Computed band gaps of crystals that contain indium

Collected below are the band gaps of 18 crystals that contain indium, obtained from B3LYP calculations carried out with VASP 6.6.1. The crystal structures had been relaxed beforehand with r2SCAN. Only the mean atomic mass is independent of the calculations. It is obtained from the formula of each crystal.

```
crystal            band gap (eV)  mean atomic mass (u)
In2TeS (Pmn2_1)            2.122                    97
Sc2InBN4 (P3m1)            2.424                    34
Ga2InBN4 (P3m1)            2.484                    40
Ga3In3Sb5As (Cm)           0.520                   103
ZnInSbTe (R3m)             1.107                   107
AlGaIn2N4 (Aem2)           2.479                    48
AlGaIn2N4 (Ama2)           2.394                    48
In4TeS3 (P2_1)             2.145                    85
InCuSe2 (P-4m2)            1.029                    84
Sc5InN6 (P-6m2)            2.629                    35
In6As5P (P3m1)             0.750                    91
ScAlIn2O6 (R3)             4.562                    40
InGe3H3O6 (R3m)            3.758                    33
CuInS2 (P-4m2)             1.508                    61
ScAl2In3N6 (P2/m)          2.478                    44
InAlN2 (P2/m)              3.291                    42
Al5InSbAs3P2 (Cm)          2.155                    55
Al4In2As3P3 (Cm)           2.548                    55
```

Where the band gap is larger, the mean atomic mass is usually lower. A comparison of InAlN2 with Sc2InBN4 runs the other way. With 3.291 eV against 2.424 eV, the band gap of InAlN2 is larger, while its mean atomic mass, 42 u against 34 u, is higher.

A further exception is provided by In2TeS and InCuSe2. Although In2TeS has the larger band gap (2.122 eV against 1.029 eV), its mean atomic mass is higher than that of InCuSe2 (97 u against 84 u). Of the crystals listed, ScAlIn2O6 has the largest band gap, at 4.562 eV, and Ga3In3Sb5As the smallest, at 0.520 eV.